# Crystals of space group P-1 that contain oxygen: density, band gap and formation energy

Below are density, band gap and formation energy for 14 crystals of space group P-1 that contain oxygen. The values come from PBE calculations run in VASP.

| crystal | density (g/cm³) | band gap (eV) | formation energy (eV/atom) |
|---|---|---|---|
| SiGeS4O12 | 2.9 | 3.656 | −1.38 |
| LiZnP2HO7 | 3.2 | 4.536 | −1.99 |
| RbInBP2HO9 | 3.6 | 4.035 | −2.12 |
| V2PbP4O14 | 4.0 | 0.160 | −2.18 |
| CaCd3C4O12 | 4.1 | 2.887 | −1.59 |
| V4AgBiO12 | 4.2 | 1.504 | −2.04 |
| Nb4AgBiO12 | 4.5 | 2.333 | −2.27 |
| In2PO5 | 5.4 | 2.018 | −1.86 |
| HfSi2SnO8 | 6.5 | 2.566 | −2.49 |
| Ta4AgBiO12 | 6.6 | 2.554 | −2.32 |
| HfSiGeSnO8 | 6.8 | 1.912 | −2.24 |
| ZrHf2TiO8 | 7.0 | 2.443 | −3.37 |
| HfTiTaNbO8 | 7.3 | 0.000 | −2.92 |
| TaNbMo2O8 | 7.5 | 0.000 | −2.07 |

Sorting by density brings out an inverse trend. A higher density generally means a smaller band gap. The tendency does not always hold. For Ta4AgBiO12, the density is higher than for V2PbP4O14 (6.6 g/cm³ against 4.0 g/cm³), and still its band gap is larger (2.554 eV against 0.160 eV).

Likewise, ZrHf2TiO8 does not follow the rule when set against V4AgBiO12. Its density is higher (7.0 g/cm³ against 4.2 g/cm³), but its band gap is larger (2.443 eV against 1.504 eV). Mean density: 7.1 g/cm³ for the 3 crystals that contain tantalum, 4.7 g/cm³ for the others.

Usually, PBE gives band gaps smaller than those measured. Densities calculated with PBE are usually slightly too low, because the volumes are slightly too large.